# Results for crystals of space group Pm that contain oxygen: band gaps

We calculated the band gaps of 9 crystals of space group Pm that contain oxygen with LDA, using Quantum ESPRESSO 7.5, and collected the results in this table. All geometries were relaxed with PBE first, and the values here were calculated on those. The mean atomic mass isn't a calculated result. It follows directly from the formula.

| crystal | mean atomic mass (u) | band gap (eV) |
|---|---|---|
| LiAgCO3 | 29 | 1.4 |
| Mg3Zn4CdO8 | 36 | 1.3 |
| ZrMoO5 | 38 | 0.8 |
| TiTaV2O8 | 38 | 0.0 |
| Zn3CuO4 | 40 | 0.0 |
| TaVO5 | 45 | 0.5 |
| TiTaNb2O8 | 45 | 0.0 |
| TiNb2WO8 | 45 | 0.0 |
| SrCaHf2O4F4 | 52 | 4.5 |

There is no clear connection between the band gap and the mean atomic mass for these crystals. The 3 crystals that contain titanium have a mean band gap of 0.0 eV, the others one of 1.4 eV.